The table lists the maximum gap near the Fermi level and change in volume per atom of 11 point defects in crystals that contain arsenic. The values were calculated with PBEsol in GPAW.

```
crystal    crystal structure                                                                defect  max. gap near the Fermi level (eV)  change in volume (%)
SrInAs                  P3m1                                                              16.7% Na                               0.251                 -1.73
NaAsF6                   R-3                                             P-doped, cell of 32 atoms                               5.089                 -0.65
Al4SbAs2P                R3m                                            Te-doped, cell of 32 atoms                               0.710                 -0.21
B5As2P3                 Imm2                                                               16.7% S                               0.788                 -0.15
CaMgAsI                 Pmm2                                            Ge-doped, cell of 32 atoms                               0.515                  0.04
Al2AsP                   R3m  Ge-doped, −1.2% biaxial strain in the (0001) plane, cell of 28 atoms                               1.036                  0.40
GaAs             zinc blende                                             S-doped, cell of 32 atoms                               0.263                  0.53
Al2Ga5As7                R3m                                            Ge-doped, cell of 42 atoms                               0.270                  0.85
AlBAs2            I2_12_12_1                                            Te-doped, cell of 32 atoms                               0.599                  1.16
Al5InAs6                  Cm                                            Sn-doped, cell of 24 atoms                               0.639                  2.49
AlGa4As5                Imm2                                            Sn-doped, cell of 30 atoms                               0.416                  2.63
```

No clear link between the maximum gap near the Fermi level and the change in volume per atom appears in these data. Sn-doped AlGa4As5 has the largest change in volume per atom in the table (2.63 %). The smallest belongs to SrInAs with 16.7% Na (-1.73 %).